# Minimum optical phonon frequency, maximum zone-centre phonon frequency without LO shift and lattice parameter a of crystals with the antifluorite structure: calculated values

The table lists the minimum optical phonon frequency, maximum zone-centre phonon frequency without LO shift and lattice parameter a of 10 crystals with the antifluorite structure, which I calculated with PBEsol in the unnamed plane-wave code. The mean atomic mass requires no calculation beyond the formula itself.

```
crystal  min. optical phonon at Γ (cm⁻¹)  max. phonon at Γ, no LO shift (cm⁻¹)  mean atomic mass (u)  a (Å)
Li2O                              443.54                                 535.1                    10   4.58
Li2S                              334.81                                 384.6                    15   5.65
Be2Si                             370.54                                 461.5                    15   5.26
Mg2Si                             259.08                                 280.6                    26   6.33
Be2Ge                             365.86                                 387.1                    30   5.33
Li2Se                             286.04                                 350.8                    31   5.95
Mg2Ge                             215.77                                 253.4                    40   6.36
Li2Te                             259.01                                 305.2                    47   6.44
Mg2Sn                             190.49                                 215.5                    56   6.75
Al2Sn                             174.05                                 186.1                    58   6.61
```

The lattice parameter a and the minimum optical phonon frequency tend to run against each other: a larger lattice parameter a mostly comes with a lower minimum optical phonon frequency. Li2Te and Mg2Ge go against this. Li2Te has the larger lattice parameter a of the two (6.44 Å against 6.36 Å), but its minimum optical phonon frequency of 259.01 cm⁻¹ is higher than the 215.77 cm⁻¹ of Mg2Ge. Taking the 3 crystals that contain magnesium separately, I get a mean lattice parameter a of 6.48 Å. The other crystals average 5.69 Å. I see a steady rise in the lattice parameter a along Mg2Si 6.33 Å, Mg2Ge 6.36 Å, Mg2Sn 6.75 Å, a series in which one element moves down its group.